### Band gaps of crystals of space group R3m

Using LAK in VASP, we obtained the band gaps of 12 crystals of space group R3m. The table shows them. We used structures relaxed with HSE06. The column for mean atomic mass is derived from the formula rather than calculated.

| crystal | band gap (eV) | mean atomic mass (u) |
|---|---|---|
| AlCdAsSe | 2.0 | 73 |
| ZnHg2PbTe4 | 0.5 | 148 |
| CuCSN | 2.5 | 30 |
| Cd4HgTe4Se | 0.5 | 124 |
| BeHg2PbTe4 | 0.3 | 141 |
| ZnCd4Te4Se | 1.1 | 110 |
| ZnAl4As4Se | 2.2 | 55 |
| MgHg2PbTe4 | 0.4 | 143 |
| ZnAlSbTe | 1.8 | 85 |
| SnPb4TeSe4 | 0.7 | 139 |
| ZnAlAsSe | 2.5 | 62 |
| AgTeCN | 2.0 | 65 |

The 4 crystals that contain mercury have a mean band gap of 0.4 eV. The others have a mean of 1.9 eV. Crystals with a higher mean atomic mass tend to have a smaller band gap. Compare ZnHg2PbTe4 with BeHg2PbTe4. The mean atomic mass of ZnHg2PbTe4 is higher, at 148 u against 141 u. But its band gap is larger, at 0.5 eV against 0.3 eV.